**Calculated electron affinity, ionisation energy and band gap for films that contain selenium**

This brief covers 13 films that contain selenium. Their electron affinity, ionisation energy and band gap were calculated with r2SCAN, run in VASP 6.6.1. The geometries used were relaxed with PBEsol in advance.

| crystal | crystal structure | film | electron affinity (eV) | ionisation energy (eV) | band gap (eV) |
|---|---|---|---|---|---|
| InAgSe2(100) | P4/nmm | 7.9 Å | 4.661 | 4.839 | 0.18 |
| OsSe2(001) | Pa-3 | 11.9 Å | 4.686 | 4.946 | 0.26 |
| TeSe2(10-11) | – | 10 Å, Se at the surface | 4.810 | 5.152 | 0.34 |
| LiAsSe2(110) | C2/m | 5.4 Å | 4.771 | 5.257 | 0.49 |
| Hf5Se2O8(100) | – | 12 Å, Se at the surface | 4.934 | 5.557 | 0.62 |
| HgSe(11-20) | wurtzite | 10.9 Å | 4.786 | 5.560 | 0.77 |
| MgCdSe2(110) | Pmn2_1 | 7.6 Å | 4.340 | 5.728 | 1.39 |
| Pb2TeSe(11-20) | R-3m | 4.4 Å | 3.348 | 4.897 | 1.55 |
| Pb3TeSe2(010) | P2_1/m | 4.4 Å | 3.283 | 4.936 | 1.65 |
| Zn3Cd2SeS4(11-20) | R3m | 5.9 Å | 3.675 | 6.097 | 2.42 |
| MgZnSe2(11-20) | – | 10 Å, Se at the surface | 3.368 | 6.258 | 2.89 |
| La2MgHfSeO5(11-20) | – | 11 Å, Se at the surface | 4.024 | 7.135 | 3.11 |
| Mg3Se2S(100) | I-4m2 | 4.1 Å | 2.655 | 6.402 | 3.75 |

Where the electron affinity is larger, the band gap is mostly smaller. Compare Hf5Se2O8(100) with InAgSe2(100): the electron affinity is 4.934 eV against 4.661 eV, so larger for Hf5Se2O8(100), while the band gap of Hf5Se2O8(100) is larger, 0.62 eV against 0.18 eV. Similarly, La2MgHfSeO5(11-20) has a larger electron affinity than Pb2TeSe(11-20), at 4.024 eV compared with 3.348 eV, while its band gap is larger, at 3.11 eV compared with 1.55 eV. Splitting the table, the 4 crystals that contain magnesium give a mean band gap of 2.79 eV, and the rest give 0.92 eV. The largest band gap belongs to Mg3Se2S(100) and the smallest band gap to InAgSe2(100).